# Crystals of space group P4/mmm compared by degree of spin polarisation near the Fermi level, net spin moment per atom, Young's modulus and Poisson's ratio

For 7 crystals of space group P4/mmm we calculated the degree of spin polarisation near the Fermi level, net spin moment per atom, Young's modulus and Poisson's ratio with PBEsol, using the unnamed code. The results are collected in the table below.

| crystal | degree of spin polarisation (%) | net moment per atom (μB) | Young's modulus (GPa) | Poisson's ratio |
|---|---|---|---|---|
| TiTaCu2 | 4.47 | 0.09 | 104.14 | 0.401 |
| V2AlFe3 | 51.46 | 0.12 | 291.63 | 0.288 |
| ZrVGe2 | 28.19 | 0.12 | 91.76 | 0.368 |
| Co2AuSn | 64.21 | 0.30 | 201.82 | 0.319 |
| ZrCrN2 | 16.22 | 0.71 | 384.53 | 0.239 |
| FePdPt2 | 38.38 | 1.10 | 235.20 | 0.334 |
| Gd4BiSbN4 | 34.88 | 2.47 | 48.66 | 0.321 |

The table shows an inverse tendency between Poisson's ratio and Young's modulus. A higher Poisson's ratio mostly comes with a lower Young's modulus. When TiTaCu2 and Gd4BiSbN4 are compared, the tendency is reversed: TiTaCu2 has the higher Poisson's ratio, 0.401 against 0.321, yet its Young's modulus is higher, 104.14 GPa against 48.66 GPa. Of the crystals listed, ZrCrN2 has the highest Young's modulus (384.53 GPa) and Gd4BiSbN4 has the lowest Young's modulus (48.66 GPa). Compare Co2AuSn (Poisson's ratio 0.319) with Gd4BiSbN4 (Poisson's ratio 0.321). The Poisson's ratio is nearly the same, yet the Young's modulus is 201.82 GPa in one case and 48.66 GPa in the other.